In the following table, 11 crystals that contain arsenic are compared by their minimum direct gaps. These values come from calculations with PBE0@PBE in GPAW 26.7.0. A separate method, LDA, was used to relax the crystal structures before these calculations were made. The mean atomic mass does not come from the calculations, since it is fixed by the chemical formula.

```
crystal              mean atomic mass (u)  minimum direct gap (eV)
AlGaSbAs (R3m)                       73.3                     1.83
Ga2InAs3 (Imm2)                      79.8                     1.60
Al3GaSbAs3 (Cm)                      62.1                     2.36
AlIn2SbAs2 (Imm2)                    88.0                     1.33
Ba6Na2BiAsO12 (R-3)                  61.2                     4.55
Li2SnBiAsS6 (P3)                     55.4                     2.66
In3AsP2 (P6_3mc)                     80.2                     1.77
Al3Sb2As (Imm2)                      66.6                     2.34
ZnGeAs2 (I-42d)                      72.0                     1.74
Pb3AsPO8 (R3m)                       65.8                     5.28
LiBeAs (P4/nmm)                      30.3                     2.62
```

Crystals with a larger minimum direct gap mostly have a lower mean atomic mass, although this is a tendency and not a strict rule. Pb3AsPO8 departs from this tendency: its minimum direct gap is larger than that of LiBeAs (5.28 eV against 2.62 eV), yet its mean atomic mass is higher (65.8 u against 30.3 u). Looking at the minimum direct gap, the two ends of the range are Pb3AsPO8 with 5.28 eV and AlIn2SbAs2 with 1.33 eV.